**Calculated volume per atom and minimum direct gap for crystals of three elements**

For 10 crystals of three elements, the volume per atom and minimum direct gap were obtained from PBEsol+D3(BJ) calculations carried out in VASP, and the results are compiled below.

| crystal | structure | volume per atom (Å³) | minimum direct gap (eV) |
|---|---|---|---|
| MgAl2H8 | P-3m1 | 11.53 | 4.792 |
| SrSnO3 | Imma | 13.08 | 2.102 |
| Mg2SbN3 | Cmc2_1 | 13.23 | 1.481 |
| NaHS | Pbcm | 15.41 | 3.190 |
| NaHS | R3m | 15.53 | 3.353 |
| CsCdF3 | cubic perovskite | 17.49 | 4.471 |
| ZnCd3S4 | P-43m | 22.65 | 1.274 |
| GaAlSb2 | Pmn2_1 | 28.02 | 0.468 |
| GaAlSb2 | P-4m2 | 28.07 | 0.612 |
| CsPbI3 | cubic perovskite | 46.31 | 0.999 |

Among the crystals listed, MgAl2H8 exhibits the largest minimum direct gap, at 4.792 eV, while GaAlSb2 (Pmn2_1) exhibits the smallest, at 0.468 eV. A broad inverse correlation between minimum direct gap and volume per atom is observed, with a larger minimum direct gap mostly going together with a smaller volume per atom.

An exception is provided by CsCdF3 and SrSnO3: CsCdF3 has the larger minimum direct gap (4.471 eV against 2.102 eV), yet its volume per atom is larger (17.49 Å³ against 13.08 Å³). A mean minimum direct gap of 3.778 eV is found for the 3 crystals that contain hydrogen, and of 1.630 eV for the others.